This table contains volume per atom, density and minimum direct gap of 14 crystals of space group I4/mmm. The values come from r2SCAN calculations run in the unnamed code. Mean atomic mass is given for reference and is fixed by the formula of each crystal.

| crystal | volume per atom (Å³) | density (g/cm³) | minimum direct gap (eV) | mean atomic mass (u) |
|---|---|---|---|---|
| Mg8SiGe2Sn | 22.48 | 2.99 | 0.4 | 40.54 |
| Sc4InN5 | 11.65 | 5.20 | 0.6 | 36.47 |
| YSc2N3 | 12.58 | 4.86 | 0.7 | 36.81 |
| Sc3AlN4 | 10.70 | 4.22 | 0.8 | 27.23 |
| Sc3GaN4 | 10.97 | 4.93 | 1.0 | 32.58 |
| YAlIn2N4 | 12.22 | 6.82 | 1.1 | 50.19 |
| Ca4As2O | 22.60 | 3.42 | 1.8 | 46.59 |
| Ba2PbO4 | 17.76 | 7.29 | 2.2 | 77.98 |
| Zr2N2O | 17.80 | 4.23 | 2.4 | 45.29 |
| Li3SbO4 | 9.11 | 4.71 | 3.1 | 25.82 |
| HgPb2F6 | 16.07 | 8.37 | 3.3 | 81.00 |
| Ba3In2O5F2 | 16.70 | 6.29 | 3.3 | 63.30 |
| Ba2ZrO4 | 16.94 | 6.02 | 3.8 | 61.41 |
| Sr3Zr2O7 | 14.95 | 5.16 | 4.0 | 46.44 |

Of all entries, HgPb2F6 shows the highest density (8.37 g/cm³) and Mg8SiGe2Sn the lowest (2.99 g/cm³). Density and mean atomic mass tend to move together here. Crystals with a higher density mostly show a higher mean atomic mass. The tendency does not hold for Sc4InN5 compared with Ca4As2O. With density values of 5.20 g/cm³ and 3.42 g/cm³, their mean atomic masses are 36.47 u and 46.59 u, so the mean atomic mass of Sc4InN5 is lower. The lower density of Ca4As2O compared with Sc4InN5 comes from the volume per atom alone. It is 22.60 Å³ in Ca4As2O and 11.65 Å³ in Sc4InN5, which more than compensates for the heavier atoms of Ca4As2O. The 3 crystals that contain barium have a mean density of 6.53 g/cm³. For the others the mean is 4.99 g/cm³.